**Crystals that contain gold: calculated Young's modulus and volume per atom**

For this part of the work we calculated the Young's modulus and volume per atom of 11 crystals that contain gold, using EAM as implemented in LAMMPS 22 Jul 2025, and the results are collected in the table below. The mean atomic mass depends only on the formula, so it is not an outcome of the calculations.

\begin{tabular}{lrrr}
\hline
crystal & Young's modulus (GPa) & mean atomic mass (u) & volume per atom (Å³) \\
\hline
ZrAu7Pt (Imm2) & 57.4 & 185.01 & 17.741 \\
NiAu2Pd2Pt3 (Fmm2) & 138.6 & 156.34 & 14.935 \\
TiAu4Pt4 (Cm) & 84.9 & 179.56 & 16.137 \\
AuPd3 (Cmmm) & 114.7 & 129.06 & 15.277 \\
Fe3Ni8Au (Pmmm) & 152.8 & 69.50 & 11.565 \\
Ni3Au2Pd2Pt (Fmm2) & 119.8 & 122.24 & 13.990 \\
Ni2AgAu (P2/m) & 102.4 & 105.56 & 14.373 \\
Ag5Au4 (I4/mmm) & 89.9 & 147.47 & 16.861 \\
Ni2Au (I4/mmm) & 85.8 & 104.79 & 13.023 \\
AuPd3Pt (Pmmm) & 135.4 & 142.26 & 15.149 \\
Au5Pd3 (P4mm) & 97.0 & 163.01 & 16.133 \\
\hline
\end{tabular}

Looking across the table, the volume per atom and the mean atomic mass mostly move together, so that a larger volume per atom usually comes with a higher mean atomic mass. Against this trend, AuPd3 combines a larger volume per atom than NiAu2Pd2Pt3 (15.277 Å³ versus 14.935 Å³) with a mean atomic mass that is lower (129.06 u versus 156.34 u). On average, the volume per atom is 13.577 Å³ among the 5 crystals that contain nickel, compared with 16.216 Å³ among the rest of the table. Of all the entries, ZrAu7Pt shows the largest volume per atom, namely 17.741 Å³, and Fe3Ni8Au the smallest, namely 11.565 Å³.